Calculated band gaps for crystals of space group R3m that contain sulfur

We ran PBEsol calculations in FLEUR MaX-R8.1 on 6 crystals of space group R3m that contain sulfur, and the table shows the resulting band gaps. Structure relaxation was done separately with r2SCAN before the calculations shown here. The mean atomic mass is not a result of the calculations but follows directly from the chemical formula.

| crystal | mean atomic mass (u) | band gap (eV) |
|---|---|---|
| ZnBeS2 | 34.63 | 2.75 |
| ZnAlAsS | 49.84 | 1.21 |
| Zn5TeSeS3 | 62.97 | 0.19 |
| Zn3Cd2TeS4 | 67.68 | 0.00 |
| Zn3Hg2TeS4 | 85.32 | 0.00 |
| Cd5TeSeS3 | 86.48 | 0.00 |

Sorting the table by mean atomic mass shows the band gap mostly falling, so crystals with a higher mean atomic mass usually have a smaller band gap.